Table of surface energy and band gap for films that contain cadmium

Below are surface energy and band gap for 12 films that contain cadmium. Every value comes from PBEsol calculations done in GPAW 26.7.0.

```
crystal	crystal structure	film	surface energy (J/m²)	band gap (eV)
Zn3CdS4(010)	Amm2	14.0 Å	1.39	0.00
Cd2NF(11-20)	R-3m	6.9 Å	0.98	0.00
CdAu(11-20)	WC type	7.6 Å	0.90	0.00
AlCd(10-10)	R-3m	3.4 Å	0.75	0.00
Li2CdGe(110)	Heusler	9.0 Å	0.54	0.00
CdS(10-10)	NiAs type	6.6 Å	0.50	0.87
V2Cd2O7(110)	C2/m	10.9 Å	0.46	2.58
ZnCd2SeS2(100)	Imm2	6.1 Å	0.45	1.79
MgZnCd2S4(11-20)	P3m1	8.0 Å	0.42	2.21
ZnCd3Se4(010)	Cm	8.4 Å	0.30	1.64
BeCd4Te3Se2(010)	Cm	8.7 Å	0.29	1.61
HgCdTe2(11-20)	R3m	6.9 Å	0.25	1.07
```

As a rule, though with exceptions, the surface energy is lower in crystals whose band gap is larger. Compared with HgCdTe2(11-20), V2Cd2O7(110) has a larger band gap, 2.58 eV against 1.07 eV, and nevertheless a higher surface energy, 0.46 J/m² against 0.25 J/m².